We calculate the minimum direct gap, formation energy and mean nearest-neighbour distance of 8 crystals that contain sulfur with r2SCAN+D3(BJ), using the unnamed code, and collect the values in the table below. The column for mean atomic mass comes from the formula alone and not from the calculations.

| crystal | structure | mean atomic mass (u) | minimum direct gap (eV) | formation energy (eV/atom) | mean nearest-neighbour distance (Å) |
|---|---|---|---|---|---|
| CS2 | R-3c | 25.38 | 3.2 | 0.20 | 1.5514 |
| H8C9S | P2_1/c | 8.23 | 2.9 | -0.08 | 1.1909 |
| H3C4S2NO | P-1 | 13.20 | 1.4 | -0.20 | 1.2939 |
| Sn4TeS7 | P3m1 | 68.91 | 1.1 | -0.52 | 2.6019 |
| Ga8Se5S3 | P3m1 | 65.55 | 1.5 | -0.73 | 2.4053 |
| Ti2Sn2SeS7 | P3m1 | 53.05 | 0.3 | -1.03 | 2.5080 |
| Zr2Sn2SeS7 | P3m1 | 60.27 | 1.5 | -1.22 | 2.5795 |
| Hf2Sn2SeS7 | P3m1 | 74.82 | 1.6 | -1.22 | 2.5676 |

The formation energy and the mean nearest-neighbour distance largely run against each other: a higher formation energy usually comes with a smaller mean nearest-neighbour distance. An exception is Sn4TeS7: its formation energy of -0.52 eV/atom is higher than that of Ti2Sn2SeS7 (-1.03 eV/atom), while its mean nearest-neighbour distance of 2.6019 Å is larger than that of Ti2Sn2SeS7 (2.5080 Å). Averaged over the 3 crystals that contain carbon, the formation energy is -0.03 eV/atom, compared with -0.94 eV/atom for the rest.